Below you will find 12 crystals of space group P4/mmm. Their elastic constant C44, minimum optical phonon frequency and density of states near the Fermi level were calculated with PBEsol, and SIESTA was the program used.

| crystal | C44 (GPa) | min. optical phonon at Γ (cm⁻¹) | DOS within 0.2 eV of the Fermi level (states/eV per atom) |
|---|---|---|---|
| InCuSn2 | 14.65 | -30.27 | 0.411 |
| GaInS2 | 22.22 | 68.16 | 0.370 |
| MgSnS2 | 25.93 | 98.06 | 0.059 |
| CuGePF | 27.16 | -105.60 | 0.156 |
| Sr5AlCd4 | 27.29 | 33.92 | 0.621 |
| Sr5AlIn4 | 33.29 | 40.55 | 0.544 |
| KRu2BiO6 | 68.99 | -49.30 | 0.588 |
| TiTaRu2 | 97.79 | 131.89 | 0.772 |
| NiCu6Pt | 108.90 | 107.97 | 0.491 |
| TaAl | 115.47 | 216.59 | 0.380 |
| Zn3Ni2Cu | 125.33 | 118.18 | 0.380 |
| TaCo2Rh | 202.77 | 144.14 | 0.868 |

One trend stands out: when the minimum optical phonon frequency is higher, the elastic constant C44 is in most cases higher too. Not every pair follows it. Compare GaInS2 and KRu2BiO6: the minimum optical phonon frequency of GaInS2 is 68.16 cm⁻¹, that of KRu2BiO6 is -49.30 cm⁻¹, but for the elastic constant C44 we find 22.22 GPa for GaInS2 and 68.99 GPa for KRu2BiO6, so the elastic constant C44 of GaInS2 is lower. The highest elastic constant C44 belongs to TaCo2Rh, at 202.77 GPa. At the other end sits InCuSn2, whose elastic constant C44 of 14.65 GPa is the lowest in the table. Whenever a phonon frequency in the table is negative, read it as an imaginary frequency. This means that the structure, as given, is not stable.